For 19 aluminium vacancies, the defect formation energy, maximum shift of a host atom and outward shift of the neighbours were calculated with MACE-MPA-0+D3(BJ) using MACE, and the results are collected in the table below.

```
crystal      crystal structure                                                                 defect  defect formation energy (eV)  max. shift of a host atom (Å)  mean outward shift of neighbours (Å)
Ba2TaAlO6                Fm-3m                                           Al vacancy, cell of 39 atoms                        11.504                          0.101                                 0.101
AlGaCu2S4                  I-4                                           Al vacancy, cell of 31 atoms                         3.893                          0.136                                -0.122
AlBN2                    P-4m2  Al vacancy, −1.2% biaxial strain in the (001) plane, cell of 63 atoms                         4.353                          0.167                                 0.040
Al2GaInO6                   R3                             Al vacancy (site 2 of 2), cell of 39 atoms                        12.052                          0.198                                 0.180
ZnAl6SiN8                   Pm                             Al vacancy (site 1 of 4), cell of 31 atoms                         8.598                          0.232                                 0.184
Al4SbAs3                  P3m1                             Al vacancy (site 1 of 4), cell of 31 atoms                         3.562                          0.236                                -0.209
ScAlO3                     R3c                                           Al vacancy, cell of 39 atoms                        12.230                          0.263                                 0.130
Al3GaIn2N6                  Cm                             Al vacancy (site 1 of 3), cell of 35 atoms                         8.989                          0.270                                 0.197
AlGa2Sb3                  P3m1                                           Al vacancy, cell of 23 atoms                         1.446                          0.299                                -0.290
Al5As4P                    R3m                             Al vacancy (site 5 of 5), cell of 29 atoms                         3.748                          0.331                                -0.296
ScAlGa2N4                P-42m                                           Al vacancy, cell of 31 atoms                         7.441                          0.342                                 0.323
Al3BAs4                    R3m                             Al vacancy (site 3 of 3), cell of 31 atoms                         2.967                          0.344                                -0.285
Al2BAs3                   P3m1                             Al vacancy (site 2 of 2), cell of 23 atoms                         2.248                          0.368                                -0.321
AlInSbP                    R3m                                           Al vacancy, cell of 27 atoms                         1.707                          0.370                                -0.329
Al2In2Sb3As                 Pm                             Al vacancy (site 1 of 4), cell of 31 atoms                         1.391                          0.392                                -0.331
AlIn3SbP3                  R3m                                           Al vacancy, cell of 31 atoms                         3.230                          0.431                                -0.106
MgAlInO4                   R3m                                           Al vacancy, cell of 27 atoms                        11.317                          0.457                                 0.219
AlInAsP                    R3m                                           Al vacancy, cell of 27 atoms                         2.876                          0.483                                -0.114
Al2GaAs2P                   Cm                    Al vacancy (next to 2 As and 2 P), cell of 35 atoms                         3.489                          0.510                                -0.273
```

The Al vacancy in ScAlO3 tops the table for defect formation energy with 12.230 eV, while the Al vacancy in Al2In2Sb3As comes last with 1.391 eV. Crystals with a larger outward shift of the neighbours generally have a higher defect formation energy as well, although the trend is not without exceptions. For the Al vacancy in ScAlGa2N4 and the Al vacancy in ScAlO3 the pattern is reversed: the Al vacancy in ScAlGa2N4 has the larger outward shift of the neighbours (0.323 Å vs 0.130 Å) but the lower defect formation energy (7.441 eV vs 12.230 eV). All defects are treated as neutral. Their energies refer to atoms exchanged with the pure elements.